The table below lists the product of resistivity and mean free path, density, Drude plasma energy and lattice parameter a of 19 crystals with the fcc structure, all calculated with PBE in GPAW 26.7.0.

| crystal | resistivity × mean free path (×10⁻¹⁶ Ω m²) | density (g/cm³) | Drude plasma energy (eV) | a (Å) |
|---|---|---|---|---|
| Rh | 3.30 | 12.072 | 9.79 | 3.8400 |
| Ru | 3.54 | 12.165 | 10.39 | 3.8072 |
| Ir | 3.73 | 22.101 | 10.46 | 3.8657 |
| Pd | 4.32 | 11.530 | 7.04 | 3.9430 |
| Re | 4.56 | 20.655 | 9.39 | 3.9122 |
| Co | 4.57 | 8.940 | 7.44 | 3.5246 |
| Al | 5.00 | 2.720 | 12.47 | 4.0391 |
| Zr | 5.89 | 6.564 | 6.58 | 4.5194 |
| Hf | 6.37 | 13.099 | 6.13 | 4.4898 |
| Sn | 6.52 | 7.053 | 10.73 | 4.8172 |
| Cu | 6.79 | 8.736 | 8.91 | 3.6421 |
| La | 7.93 | 6.264 | 5.30 | 5.2811 |
| Pb | 8.45 | 10.826 | 8.97 | 5.0281 |
| Ag | 8.67 | 10.049 | 8.98 | 4.1467 |
| Au | 8.76 | 17.986 | 8.70 | 4.1743 |
| Li | 9.39 | 0.569 | 6.65 | 4.3270 |
| Y | 10.67 | 4.560 | 4.14 | 5.0593 |
| Ca | 12.14 | 1.578 | 4.28 | 5.5250 |
| K | 22.04 | 0.884 | 4.20 | 6.6470 |

Of the crystals in the table, K had the largest lattice parameter a, at 6.6470 Å, and Co the smallest lattice parameter a, at 3.5246 Å. The product of resistivity and mean free path and the lattice parameter a mostly rose together: crystals with a larger product of resistivity and mean free path generally showed a larger lattice parameter a.

The tendency did not hold for Cu and Pd. Although the product of resistivity and mean free path of Cu was larger (6.79 ×10⁻¹⁶ Ω m², compared with 4.32 ×10⁻¹⁶ Ω m²), its lattice parameter a came out smaller (3.6421 Å, compared with 3.9430 Å). Likewise, Zr had a lattice parameter a of 4.5194 Å while Ag had one of 4.1467 Å, which was smaller, even though Ag had the larger product of resistivity and mean free path (8.67 ×10⁻¹⁶ Ω m² against 5.89 ×10⁻¹⁶ Ω m²).